Calculations with MACE-MPA-0 in MACE gave the distance to the site's neighbours and change in volume per atom of 10 point defects in crystals that contain arsenic, which are listed in the table.

\begin{tabular}{lrrrr}
\hline
crystal & crystal structure & defect & mean distance to neighbours (Å) & change in volume (\%) \\
\hline
In3AsP2 & Pmm2 & Se-doped, cell of 24 atoms & 2.78 & 1.05 \\
EuAl2GaAs & P3m1 & Hg-doped, cell of 30 atoms & 2.92 & 1.05 \\
Ga3In2As5 & R3m & Pb-doped, cell of 30 atoms & 2.74 & 0.97 \\
CaAuAs & P6\_3/mmc & 12.5\% La & 3.27 & 0.76 \\
Ga4InAs4P & Cm & 25\% Zn & 2.45 & 0.45 \\
Al5Sb4As & R3m & Sn-doped, cell of 40 atoms & 2.68 & 0.40 \\
Ga3AlAs4 & P-42m & Fe-doped, −1.2\% biaxial strain in the (001) plane, cell of 32 atoms & 2.39 & -0.60 \\
BaRu2As2 & I4/mmm & P-doped, cell of 25 atoms & 2.32 & -0.62 \\
Ni2BiAs & P-6m2 & In-doped, cell of 32 atoms & 2.62 & -0.96 \\
Al3CuAs2Se2 & P-4m2 & S-doped, cell of 32 atoms & 2.47 & -1.15 \\
\hline
\end{tabular}

The distance to the site's neighbours mostly rose with the change in volume per atom across the table. Se-doped In3AsP2 and CaAuAs with 12.5% La went against this tendency. Se-doped In3AsP2 had the larger change in volume per atom (1.05 % against 0.76 %), yet its distance to the site's neighbours (2.78 Å) was smaller than that of CaAuAs with 12.5% La (3.27 Å). Of all entries, CaAuAs with 12.5% La gave the largest distance to the site's neighbours (3.27 Å) and P-doped BaRu2As2 the smallest (2.32 Å).